We look at 8 films that contain nitrogen in this table. The minimum direct gap, electron affinity and ionisation energy were calculated with PBE0@PBE, using GPAW. Before these calculations, the structures had been relaxed with r2SCAN.

\begin{tabular}{lrrrrr}
\hline
crystal & crystal structure & film & minimum direct gap (eV) & electron affinity (eV) & ionisation energy (eV) \\
\hline
Ge3N4(0001) & P6\_3/m & 4.6 Å & 2.3 & 5.036 & 7.303 \\
Al2GaInN4(100) & I-4 & 6.8 Å & 2.1 & 4.041 & 5.987 \\
AlGaIn4N6(010) & Cm & 15.3 Å & 2.3 & 4.031 & 6.321 \\
TaNO(001) & C2/m & 12.8 Å & 3.8 & 3.536 & 7.208 \\
BN(110) & zinc blende & 7.7 Å & 5.4 & 3.242 & 7.861 \\
Ga3AlN4(010) & Cm & 6.3 Å & 4.0 & 3.080 & 7.083 \\
AlN(10-10) & P6\_3/mmc & 8.6 Å & 3.8 & 2.176 & 5.949 \\
LiSi2N3(110) & Cmc2\_1 & 13.8 Å & 6.0 & 0.960 & 6.742 \\
\hline
\end{tabular}

Of all crystals here, Ge3N4(0001) has the largest electron affinity: 5.036 eV. LiSi2N3(110) has the smallest electron affinity: 0.960 eV. Crystals with a larger minimum direct gap tend to have a smaller electron affinity. The tendency does not always hold. For BN(110) the minimum direct gap is 5.4 eV, for AlN(10-10) it is 3.8 eV. The electron affinity of BN(110) is 3.242 eV, which is larger than the 2.176 eV of AlN(10-10).